This report covers 15 crystals that contain oxygen. Their maximum atomic spin moment and band gap on the k-point mesh were obtained from r2SCAN calculations carried out with VASP. Before these calculations, the structures had already been relaxed with PBE+U. Zero stands for any gap under 0.1 eV. The mean atomic mass in the table is not a result of the calculations but follows directly from the formula.

```
crystal	max. spin moment of an atom (μB)	gap on the k-point mesh (eV)	mean atomic mass (u)
Na4Cr2O5 (Fddd)	2.79	0.86	25.1
K2Mn3PdO6 (R-3m)	3.48	0.00	37.1
NaMnSnO4 (Cmcm)	3.77	0.00	37.2
Ca4CrRe2O12 (R-3m)	2.57	0.00	40.9
LiScV2O7 (C2)	0.00	3.13	24.2
KSrVO4 (P2_12_12_1)	0.00	3.93	34.5
YMn2SbO6 (R3)	4.51	1.55	41.7
Sr3LaMn2O8 (Amm2)	3.37	0.00	45.7
RbVO2F2 (Pnma)	0.00	3.62	34.4
MgCo2O4 (spinel)	0.00	1.77	29.5
Rb2MnW3O12 (R-3m)	2.78	1.58	53.9
Ba2FeMoO6 (Fm-3m)	3.92	0.00	52.2
Ba3VAlO6 (C2/c)	1.80	0.71	53.3
Ba2CoRuO6 (P3m1)	2.89	0.00	53.1
Sr2V3O9 (Cc)	1.00	0.69	33.7
```

Of the crystals in the table, 5 contain vanadium. Their mean band gap on the k-point mesh is 2.42 eV, while the others have a mean of 0.58 eV. Crystals with a larger band gap on the k-point mesh tend to have a smaller maximum atomic spin moment, though this is not a strict rule. Compare YMn2SbO6 with Ca4CrRe2O12. Although YMn2SbO6 has a larger band gap on the k-point mesh (1.55 eV versus 0.00 eV), its maximum atomic spin moment is larger (4.51 μB versus 2.57 μB).